Crystals of space group I4/mmm compared by mean nearest-neighbour distance and density

I run SevenNet-0 calculations in SevenNet for 14 crystals of space group I4/mmm, and the table shows the resulting mean nearest-neighbour distance and density. I include the mean atomic mass for comparison, but it comes straight from the formula, not from the calculations.

```json
[
  {"crystal": "K2NiF4", "mean nearest-neighbour distance (Å)": 2.2175, "mean atomic mass (u)": 30.41, "density (g/cm³)": 3.195},
  {"crystal": "Ca2SiO4", "mean nearest-neighbour distance (Å)": 1.9513, "mean atomic mass (u)": 24.61, "density (g/cm³)": 3.769},
  {"crystal": "Cs2HgPdCl6", "mean nearest-neighbour distance (Å)": 2.6396, "mean atomic mass (u)": 78.55, "density (g/cm³)": 3.956},
  {"crystal": "YScAl2As4", "mean nearest-neighbour distance (Å)": 2.7344, "mean atomic mass (u)": 60.94, "density (g/cm³)": 4.731},
  {"crystal": "Sr2ZrO4", "mean nearest-neighbour distance (Å)": 2.1882, "mean atomic mass (u)": 47.21, "density (g/cm³)": 4.907},
  {"crystal": "La2TeS2", "mean nearest-neighbour distance (Å)": 2.9929, "mean atomic mass (u)": 93.91, "density (g/cm³)": 5.095},
  {"crystal": "Ba2SrCaZr4O12", "mean nearest-neighbour distance (Å)": 2.2715, "mean atomic mass (u)": 47.96, "density (g/cm³)": 5.308},
  {"crystal": "Sn3SeS2", "mean nearest-neighbour distance (Å)": 2.8897, "mean atomic mass (u)": 83.20, "density (g/cm³)": 5.319},
  {"crystal": "BaNi2As2", "mean nearest-neighbour distance (Å)": 2.5825, "mean atomic mass (u)": 80.91, "density (g/cm³)": 6.590},
  {"crystal": "Ce2AsO2", "mean nearest-neighbour distance (Å)": 2.5174, "mean atomic mass (u)": 77.43, "density (g/cm³)": 6.823},
  {"crystal": "La2BiO2", "mean nearest-neighbour distance (Å)": 2.6469, "mean atomic mass (u)": 103.76, "density (g/cm³)": 7.186},
  {"crystal": "La2Bi", "mean nearest-neighbour distance (Å)": 3.3582, "mean atomic mass (u)": 162.27, "density (g/cm³)": 7.820},
  {"crystal": "Ag", "mean nearest-neighbour distance (Å)": 2.9467, "mean atomic mass (u)": 107.87, "density (g/cm³)": 9.900},
  {"crystal": "NbW2", "mean nearest-neighbour distance (Å)": 2.7453, "mean atomic mass (u)": 153.53, "density (g/cm³)": 15.168}
]
```

La2Bi has the largest mean nearest-neighbour distance in the table, 3.3582 Å, and Ca2SiO4 the smallest, 1.9513 Å. Crystals with a higher mean atomic mass mostly have a larger mean nearest-neighbour distance as well, though not without exception. BaNi2As2 and YScAl2As4 go against this: BaNi2As2 has the higher mean atomic mass (80.91 u against 60.94 u), yet its mean nearest-neighbour distance is smaller, 2.5825 Å against 2.7344 Å.